# Computed formation energy and density of states near the Fermi level for crystals that contain arsenic

Using GPAW at the PBE level, I obtained the formation energy and density of states near the Fermi level of 8 crystals that contain arsenic, as listed below. I did not calculate the mean atomic mass. It is fixed by the chemical formula alone.

| crystal | formation energy (eV/atom) | DOS within 0.2 eV of the Fermi level (states/eV per atom) | mean atomic mass (u) |
|---|---|---|---|
| BaNi2As2 (I4/mmm) | -0.654 | 0.779 | 81 |
| CoNiAs2 (Pnnm) | -0.260 | 0.699 | 67 |
| ZnPtAs2 (R3m) | -0.035 | 0.532 | 103 |
| ZnPt5As (P4/mmm) | -0.300 | 0.461 | 159 |
| Y2GaPb2As (Amm2) | -0.523 | 0.422 | 123 |
| MnCuAs (P4/nmm) | -0.050 | 0.286 | 64 |
| Li2Mg3As2Te (P4/mmm) | -0.559 | 0.259 | 46 |
| AlGa3Sb3As (P3m1) | -0.185 | 0.037 | 85 |

Sorting the crystals by density of states near the Fermi level does not bring their formation energy into any recognisable order. The formation energy ranges from -0.654 eV/atom for BaNi2As2 up to -0.035 eV/atom for ZnPtAs2.

These results say nothing about whether each crystal can be made. A few exist only on paper.